Listed below are 15 crystals that contain nitrogen with their minimum optical phonon frequency and density of states near the Fermi level, as obtained from PBE calculations in the unnamed code.

| crystal | structure | min. optical phonon at Γ (cm⁻¹) | DOS within 0.2 eV of the Fermi level (states/eV per atom) |
|---|---|---|---|
| YSc3BN5 | R3m | -529.09 | 0.015 |
| HfRuN2 | P-6m2 | -431.93 | 0.716 |
| In5As4N | R3m | 29.84 | 0.100 |
| ZrHfN | Pmn2_1 | 32.19 | 0.455 |
| GaIn2As2N | Imm2 | 47.53 | 0.108 |
| In2AsN | R3m | 53.25 | 0.195 |
| Ga2SbN | R3m | 59.02 | 0.310 |
| ZrTa2N3 | I4/mmm | 76.80 | 0.396 |
| WMo3N4 | P-3m1 | 88.09 | 0.377 |
| WMoN2 | Pmm2 | 97.35 | 0.536 |
| Sc6Al2CN | Fm-3m | 104.33 | 0.332 |
| TiTaN2 | I4_1/amd | 106.11 | 0.440 |
| ZrHfCN | Pmn2_1 | 115.56 | 0.345 |
| HfN | NiAs type | 122.13 | 0.265 |
| Nb2CN | R-3m | 163.01 | 0.311 |

When the crystals are ordered by minimum optical phonon frequency, the values of the density of states near the Fermi level show no clear trend. The minimum optical phonon frequency ranges from -529.09 cm⁻¹ for YSc3BN5 to 163.01 cm⁻¹ for Nb2CN. The phonon frequencies are tabulated with imaginary values written as negative numbers. Any negative value therefore marks the structure as unstable in this form.